Table of calculated minimum optical phonon frequency, band gap, maximum zone-centre phonon frequency without LO shift and volume per atom: crystals of space group P4/nmm that contain fluorine

The minimum optical phonon frequency, band gap, maximum zone-centre phonon frequency without LO shift and volume per atom of 6 crystals of space group P4/nmm that contain fluorine are listed in the table below. All values were calculated with r2SCAN in the unnamed plane-wave code.

```
crystal  min. optical phonon at Γ (cm⁻¹)  band gap (eV)  max. phonon at Γ, no LO shift (cm⁻¹)  volume per atom (Å³)
BaIF                               65.12          4.529                                   248                29.362
SrCuSeF                            40.81          1.753                                   305                18.135
BaCdBiF                            34.96          0.486                                   214                26.962
PbIF                               35.98          2.428                                   273                27.727
BaAgSeF                            49.14          1.751                                   268                22.483
PbClF                              42.78          3.902                                   293                20.420
```

Across the table, a larger volume per atom mostly coincides with a lower maximum zone-centre phonon frequency without LO shift. Counter to the trend, BaIF shows a maximum zone-centre phonon frequency without LO shift of 248 cm⁻¹, which is higher than the 214 cm⁻¹ found for BaCdBiF, even though BaIF has the larger volume per atom (29.362 Å³ against 26.962 Å³). The volume per atom is largest for BaIF (29.362 Å³) and smallest for SrCuSeF (18.135 Å³). The 3 crystals that contain barium have a mean volume per atom of 26.269 Å³, compared with 22.094 Å³ for the remaining crystals.